This table lists the work function, net spin moment per atom and mean nearest-neighbour distance of 8 sheets that contain sulfur, calculated with LDA in SIESTA.

```
crystal           form  work function (eV)  net moment per atom (μB)  mean nearest-neighbour distance (Å)
Hf2VS6    single layer                 6.0                     0.105                                 2.42
VSnS4     single layer                 5.9                     0.035                                 2.39
HfVS4     single layer                 5.9                     0.109                                 2.39
VS2           4 layers                 5.7                     0.000                                 2.31
NiC2S2N2  single layer                 5.1                     0.254                                 1.42
MnS       single layer                 4.9                     0.496                                 2.21
MnC2S2N2  single layer                 4.8                     0.143                                 1.43
CoC2S2N2  single layer                 4.6                     0.143                                 1.42
```

Of the crystals listed, Hf2VS6 has the largest work function (6.0 eV) and CoC2S2N2 the smallest (4.6 eV). As a tendency, the mean nearest-neighbour distance is larger for crystals whose work function is larger. One case that departs from this is NiC2S2N2, whose work function of 5.1 eV exceeds the 4.8 eV of MnC2S2N2, while its mean nearest-neighbour distance of 1.42 Å is smaller than the 1.43 Å of MnC2S2N2.